The table lists the density, formation energy and mean nearest-neighbour distance of 13 crystals that contain chromium, calculated with PBE in VASP. The mean atomic mass is not a result of the calculations but follows directly from the formula.

```
crystal     structure  density (g/cm³)  formation energy (eV/atom)  mean nearest-neighbour distance (Å)  mean atomic mass (u)
CrFe3            C2/m            8.273                       0.134                                2.432                  54.9
CrFeCN          P-6m2            5.734                       0.069                                1.922                  33.5
CrFe2CoNi8     P4/mmm            8.656                      -0.038                                2.487                  57.7
NbCr3C4          C2/m            6.539                      -0.044                                2.004                  37.1
CrGa4           Im-3m            6.037                      -0.150                                2.454                  66.2
Cr3Si           Pm-3n            6.702                      -0.346                                2.317                  46.0
VCrW2N4          Pmm2           11.627                      -0.478                                2.109                  65.8
ScCr2CuS4      P4/mmm            4.260                      -0.621                                2.345                  42.6
Ti2CrMo5N8       P3m1            7.840                      -0.672                                2.132                  46.2
Nb2CrWN4        P-3m1            9.754                      -0.709                                2.165                  59.7
TiCrN2         P4/mmm            5.733                      -1.094                                2.091                  32.0
LiMg6CrO8      P4/mmm            3.665                      -2.520                                2.047                  20.8
K3CrF7         P4/mbm            2.758                      -2.728                                2.172                  27.5
```

As a tendency, the density is higher in those crystals whose mean atomic mass is higher. CrGa4 and CrFe3 go against this tendency: CrGa4 has the higher mean atomic mass of the two (66.2 u against 54.9 u), yet its density, 6.037 g/cm³, is lower than that of CrFe3, 8.273 g/cm³. Since density is mean atomic mass over volume per atom, CrGa4 can fall below CrFe3 in density despite its heavier atoms. Its atoms occupy more room, at 18.203 Å³ compared with 11.016 Å³. Taking the 5 crystals that contain nitrogen as a group, their mean density is 8.138 g/cm³, against 5.861 g/cm³ for all others. Some of these crystals exist only on paper, and calculations of this kind do not reveal which of them can be made.